**Screening of crystals of four elements: bulk modulus and maximum zone-centre phonon frequency without LO shift**

The table below lists the bulk modulus and maximum zone-centre phonon frequency without LO shift of 7 crystals of four elements, calculated with PET-MAD-S 1.6+D3(BJ) in UPET. It should be added that the mean atomic mass follows from the formula alone and is not an outcome of the calculations.

```
crystal      structure  bulk modulus (GPa)  max. phonon at Γ, no LO shift (cm⁻¹)  mean atomic mass (u)
Cd3Hg2Se2S3        R3m                  56                                287.90                 99.25
In4TeSeS2           Cm                  26                                294.62                 91.25
ScAg2BiS4         P2/m                  73                                288.33                 74.74
GaCuW2O8            P2                 163                                829.70                 52.41
LiBiTeO6          Imma                  88                                841.70                 48.83
ScAlInN3            Cm                 158                                736.25                 38.13
YAlGaN3           P3m1                 216                                715.57                 37.94
```

Among the crystals in the table, YAlGaN3 has the highest bulk modulus, at 216 GPa, and In4TeSeS2 has the lowest bulk modulus, at 26 GPa. The data suggest an inverse tendency: where the bulk modulus is higher, the mean atomic mass is usually lower.

An exception is Cd3Hg2Se2S3. Its bulk modulus (56 GPa) is higher than that of In4TeSeS2 (26 GPa), yet its mean atomic mass, 99.25 u, is higher than the 91.25 u of In4TeSeS2. The 3 crystals that contain sulfur have a mean bulk modulus of 52 GPa, compared with 156 GPa for the remaining ones.